We calculate elastic constant C13, shear modulus, elastic constant C11 and mean nearest-neighbour distance for 8 crystals that contain zinc with PET-OMAD-S, using UPET 0.3.1, and list them below.

```
crystal	structure	C13 (GPa)	shear modulus (GPa)	C11 (GPa)	mean nearest-neighbour distance (Å)
MgZnSn2O6	R3	90	63	283	2.04
ZnCu6Ge	P-6m2	91	45	191	2.55
SrZnCdAs2	P3m1	32	28	103	2.72
Zn6Cd2SeS7	P3m1	44	27	105	2.35
La2ZnNiS6	R-3	57	21	127	2.41
MgZn2TeSe2	P3m1	33	19	83	2.49
K4ZnP2	R-3m	8	8	31	2.81
Li6MgZn	P4/mmm	19	8	41	2.81
```

Sorting by mean nearest-neighbour distance roughly reverses the order by elastic constant C11: the larger the mean nearest-neighbour distance, the lower the elastic constant C11, on the whole. Compare ZnCu6Ge with Zn6Cd2SeS7: the mean nearest-neighbour distance of ZnCu6Ge is larger at 2.55 Å (against 2.35 Å), but its elastic constant C11 of 191 GPa is higher than the 105 GPa of Zn6Cd2SeS7.